This section reports the volume per atom and density of 8 crystals of three elements. The values were calculated with UPET 0.3.1, using PET-OMAD-S. Mean atomic masses were derived from the formulas and are not outputs of the calculations.

| crystal | mean atomic mass (u) | volume per atom (Å³) | density (g/cm³) |
|---|---|---|---|
| NiPt3Si4 (Pm) | 94.5 | 14.1 | 11.1 |
| Ti3Ru2Os (P-3m1) | 89.3 | 14.2 | 10.5 |
| NaLi5P2 (P3m1) | 15.0 | 15.9 | 1.6 |
| GaBAs2 (Cm) | 57.6 | 17.8 | 5.4 |
| Ga3AlAs4 (Cc) | 67.0 | 22.8 | 4.9 |
| GaIn2As3 (P3m1) | 87.4 | 26.4 | 5.5 |
| ZrSnSe4 (Cmmm) | 87.6 | 26.5 | 5.5 |
| GaTl5Bi6 (I4/mmm) | 195.5 | 28.8 | 11.3 |

The volumes per atom and mean atomic masses in the table show no consistent connection. The smallest volume per atom was calculated for NiPt3Si4, 14.1 Å³, whereas GaTl5Bi6 reaches the largest volume per atom in the set, 28.8 Å³.